### Bulk modulus and estimated Vickers hardness of crystals of space group P1

Each row gives the calculated bulk modulus and estimated Vickers hardness of one of 6 crystals of space group P1 (MACE-MPA-0, MACE 0.3.16).

| crystal | bulk modulus (GPa) | estimated Vickers hardness (GPa) |
|---|---|---|
| Al3GaIn2N6 | 165.96 | 13.65 |
| Al2Ga4AsP5 | 84.50 | 6.33 |
| Ga6In2SbAsP6 | 69.77 | 5.31 |
| GaIn5As4N2 | 67.64 | 4.00 |
| Ga2In4As3P3 | 62.16 | 4.18 |
| In6Sb2As2PN | 54.64 | 3.29 |

At the extremes of bulk modulus stand Al3GaIn2N6 with 165.96 GPa and In6Sb2As2PN with 54.64 GPa. Crystals with a higher bulk modulus mostly have a higher estimated Vickers hardness as well. GaIn5As4N2 goes against this: its bulk modulus is higher than that of Ga2In4As3P3 (67.64 GPa against 62.16 GPa), yet its estimated Vickers hardness is lower (4.00 GPa against 4.18 GPa). Not all of these crystals need be makeable: such calculations do not show this, and some exist only on paper.